VASP was used with LDA to calculate the density and lattice parameter a of the 6 crystals of space group Pm-3m that contain carbon tabulated below. Unlike the other columns, the mean atomic mass comes straight from the composition and involves no calculation of the crystal. Volumes from LDA tend to be slightly too small, which makes the densities slightly too high.

| crystal | mean atomic mass (u) | density (g/cm³) | a (Å) |
|---|---|---|---|
| Ti3AlC | 37 | 4.4 | 4.1083 |
| MgNi3C | 42 | 6.8 | 3.7316 |
| La3SnC | 109 | 6.9 | 5.0995 |
| La3PbC | 127 | 7.9 | 5.1202 |
| NbRu3C | 82 | 10.7 | 3.9880 |
| Lu3PbC | 149 | 12.1 | 4.6735 |

In most cases, the entries with a higher mean atomic mass are also those with a larger lattice parameter a. MgNi3C and Ti3AlC go against this tendency. The mean atomic mass of MgNi3C is higher (42 u compared with 37 u), but its lattice parameter a, at 3.7316 Å, is smaller than the 4.1083 Å of Ti3AlC. The values of lattice parameter a span from 3.7316 Å (MgNi3C) up to 5.1202 Å (La3PbC).